**Calculated maximum atomic spin moment and gap between filled and empty levels for antimony-doped crystals**

The maximum atomic spin moment and gap between filled and empty levels shown here for 9 antimony-doped crystals come from PBE+D3(BJ) calculations run in CP2K. Before these calculations, all structures were relaxed with PBE.

```
crystal   crystal structure                                                              defect  max. spin moment of an atom (μB)  gap between filled and empty levels (eV)
Al2SeS                    –                                   Sb-doped, sheet, cell of 36 atoms                             0.525                                     0.000
ZnSiO3                  R32                                          Sb-doped, cell of 40 atoms                             0.479                                     0.052
CdSnF6                  R-3  Sb-doped, +3% biaxial strain in the (0001) plane, cell of 32 atoms                             0.610                                     0.072
KAgGeF6               F-43m                                          Sb-doped, cell of 36 atoms                             0.423                                     0.122
Si3Ge3N8               P31c                                          Sb-doped, cell of 28 atoms                             0.429                                     0.255
Si2GeN4                  P1                                          Sb-doped, cell of 28 atoms                             0.449                                     0.415
GeSe                      –                                   Sb-doped, sheet, cell of 32 atoms                             0.596                                     0.493
Si2N2O               Cmc2_1                                          Sb-doped, cell of 30 atoms                             0.476                                     0.604
CaMgF4                 Cmmm                                          Sb-doped, cell of 24 atoms                             0.998                                     1.183
```

The largest gap between filled and empty levels in the table belongs to Sb-doped CaMgF4 (1.183 eV), the smallest to Sb-doped Al2SeS (0.000 eV). Across the table, knowing the gap between filled and empty levels of a crystal says little about its maximum atomic spin moment.